Crystals of three elements: calculated maximum atomic spin moment, density of states near the Fermi level and degree of spin polarisation near the Fermi level

The values below are maximum atomic spin moment, density of states near the Fermi level and degree of spin polarisation near the Fermi level of 8 crystals of three elements, computed with LAK as implemented in VASP 6.6.1. A prior relaxation with PBEsol provided the crystal structures for these calculations. Mean atomic masses are taken from the formulas, while all other values are calculated.

\begin{tabular}{lrrrr}
\hline
crystal & max. spin moment of an atom (μB) & DOS within 0.2 eV of the Fermi level (states/eV per atom) & degree of spin polarisation (\%) & mean atomic mass (u) \\
\hline
Co3Sn2S2 (R-3m) & 1.141 & 0.255 & 14 & 68 \\
Cr2BiSb3 (Pm) & 3.293 & 0.286 & 17 & 113 \\
MnReS4 (P2/m) & 1.307 & 0.266 & 27 & 62 \\
AlCo2Ag (Heusler) & 1.475 & 0.650 & 52 & 63 \\
MnCo2Pd2 (R3m) & 3.766 & 0.569 & 56 & 77 \\
Co3Ni2Cu3 (Pmm2) & 1.987 & 0.599 & 57 & 61 \\
RuPbO3 (I4/mcm) & 1.362 & 0.327 & 65 & 71 \\
Co3Ni2Pt3 (Pmm2) & 2.174 & 0.825 & 69 & 110 \\
\hline
\end{tabular}

The degree of spin polarisation near the Fermi level ranges from 14 % for Co3Sn2S2 to 69 % for Co3Ni2Pt3. Crystals with a higher degree of spin polarisation near the Fermi level mostly have a higher density of states near the Fermi level as well, though not without exception. Compare RuPbO3 and AlCo2Ag: the degree of spin polarisation near the Fermi level is 65 % for RuPbO3 and 52 % for AlCo2Ag, yet the density of states near the Fermi level of RuPbO3, 0.327 states/eV per atom, is lower than that of AlCo2Ag, 0.650 states/eV per atom.